The table below lists the transverse speed of sound and Young's modulus of 10 crystals that contain antimony. All values were calculated with MACE-MPA-0 in MACE.

```
crystal      structure  transverse speed of sound (km/s)  Young's modulus (GPa)
Ag12Sn3Sb         Pmm2                             1.402                  50.51
VSb3N5              Cm                             1.660                  42.34
GaIn4Sb4N           Cm                             1.803                  49.79
Cu3SbS4          P-43m                             2.005                  50.46
Al3InSb4          Pmm2                             2.228                  58.44
Sc4Pd3PtSb4      P-43m                             2.281                 104.61
Y4BiSb3          Pm-3m                             2.324                  85.27
Y2ScSb3           Immm                             2.526                  90.77
TaAg2SbO6          R-3                             2.976                 187.87
ScSbO4            Cmmm                             4.024                 214.95
```

- Among these crystals, Ag12Sn3Sb had the lowest transverse speed of sound (1.402 km/s) and ScSbO4 the highest (4.024 km/s).
- The transverse speed of sound and the Young's modulus tended to rise together: where the transverse speed of sound was higher, the Young's modulus was usually higher as well.
- A comparison of GaIn4Sb4N and Ag12Sn3Sb gave a contrary result: GaIn4Sb4N had a higher transverse speed of sound (1.803 km/s, against 1.402 km/s for Ag12Sn3Sb), but its Young's modulus was lower (49.79 GPa, against 50.51 GPa).